### Crystals of space group R3m: formation energy, Fermi velocity and density of states near the Fermi level

I calculated the formation energy, Fermi velocity and density of states near the Fermi level of 8 crystals of space group R3m with LDA in GPAW, and the results are in the table below. The mean atomic mass in the table is not a result of the calculations. It follows directly from the formula.

| crystal | mean atomic mass (u) | formation energy (eV/atom) | mean Fermi velocity (×10⁵ m/s) | DOS within 0.2 eV of the Fermi level (states/eV per atom) |
|---|---|---|---|---|
| NaTiAsCl | 45 | -1.003 | 2.65 | 0.68 |
| Hg2AsBr | 139 | -0.203 | 3.25 | 0.15 |
| In2SiS | 72 | -0.120 | 3.74 | 0.19 |
| PdSnSb2 | 117 | -0.013 | 7.11 | 0.41 |
| NiSnSb2 | 105 | 0.106 | 5.75 | 0.62 |
| GePbBi2 | 174 | 0.182 | 8.73 | 0.57 |
| CoSnSb2 | 105 | 0.240 | 4.20 | 0.83 |
| BeGeBi2 | 125 | 0.262 | 6.67 | 0.16 |

As a rule, a higher Fermi velocity goes with a higher formation energy in this table, with some exceptions. PdSnSb2 and CoSnSb2 go against this. The Fermi velocity of PdSnSb2 is higher (7.11 ×10⁵ m/s against 4.20 ×10⁵ m/s), but its formation energy is lower than that of CoSnSb2 (-0.013 eV/atom against 0.240 eV/atom). Of GePbBi2 and BeGeBi2, GePbBi2 has the higher Fermi velocity, 8.73 ×10⁵ m/s to 6.67 ×10⁵ m/s, and still its formation energy (0.182 eV/atom) is lower than that of BeGeBi2 (0.262 eV/atom). So this pair breaks the tendency too.